Using VASP at the LAK level, we obtain the band gaps for 10 crystals of space group R-3c. The table below summarizes them. We take the crystal structures from relaxations carried out beforehand with PBEsol. The formula of each crystal fixes its mean atomic mass, so this column is not a computed result.

| crystal | band gap (eV) | mean atomic mass (u) |
|---|---|---|
| LiNbO3 | 3.1 | 30 |
| LiAsO3 | 3.2 | 26 |
| LiNO3 | 3.7 | 14 |
| Al2O3 | 7.3 | 20 |
| LiPO3 | 4.5 | 17 |
| FeBO3 | 2.1 | 23 |
| MnCO3 | 3.5 | 23 |
| CoCO3 | 1.6 | 24 |
| CrF3 | 2.7 | 27 |
| Pd2PtBi3 | 0.0 | 172 |

The band gap and the mean atomic mass largely run against each other: where the band gap is larger, the mean atomic mass is usually lower. LiNbO3 and CoCO3 depart from the trend. With a band gap of 3.1 eV, LiNbO3 exceeds CoCO3 (1.6 eV), yet the mean atomic mass of LiNbO3, 30 u, is higher than that of CoCO3, 24 u. Replacing one element by the next heavier member of its group does not shift the band gap consistently: LiNO3 3.7 eV, LiPO3 4.5 eV, LiAsO3 3.2 eV.